# Films that contain oxygen: band gap, mean nearest-neighbour distance and surface energy

Listed below are 11 films that contain oxygen. Their band gap, mean nearest-neighbour distance and surface energy were calculated in Quantum ESPRESSO with PBE.

| crystal | crystal structure | film | band gap (eV) | mean nearest-neighbour distance (Å) | surface energy (J/m²) |
|---|---|---|---|---|---|
| CaZrO3(100) | Pnma | 11.6 Å | 3.94 | 2.09 | 1.1 |
| HfO2(001) | Pbca | 15.3 Å | 3.78 | 2.07 | 1.6 |
| LiGeBO4(100) | I-4 | 9.1 Å | 3.31 | 1.58 | 1.4 |
| ZrSO(001) | P2_13 | 11.5 Å | 1.97 | 2.19 | 1.3 |
| ZrTiO4(100) | C2/m | 15.4 Å | 1.94 | 1.98 | 1.1 |
| MgO(110) | rock salt | 7.5 Å | 1.88 | 2.05 | 2.2 |
| LiInO2(001) | I4_1/amd | 9.5 Å | 1.07 | 2.18 | 0.7 |
| Sr4Sb2O(100) | I4/mmm | 10.0 Å | 0.39 | 2.86 | 0.7 |
| La2BiO2(100) | I4/mmm | 4.1 Å | 0.00 | 2.52 | 0.7 |
| MnO2(100) | rutile | 8.9 Å | 0.00 | 1.85 | 0.8 |
| Sr2CuBr2O2(100) | I4/mmm | 8.0 Å | 0.00 | 2.42 | 0.7 |

3 crystals contain zirconium. Their mean band gap is 2.62 eV, that of the others 1.30 eV. Mostly, a crystal with a larger band gap also has a higher surface energy. Against the trend, CaZrO3(100) has a larger band gap than MgO(110), 3.94 eV against 1.88 eV, while its surface energy of 1.1 J/m² is lower than the 2.2 J/m² of MgO(110).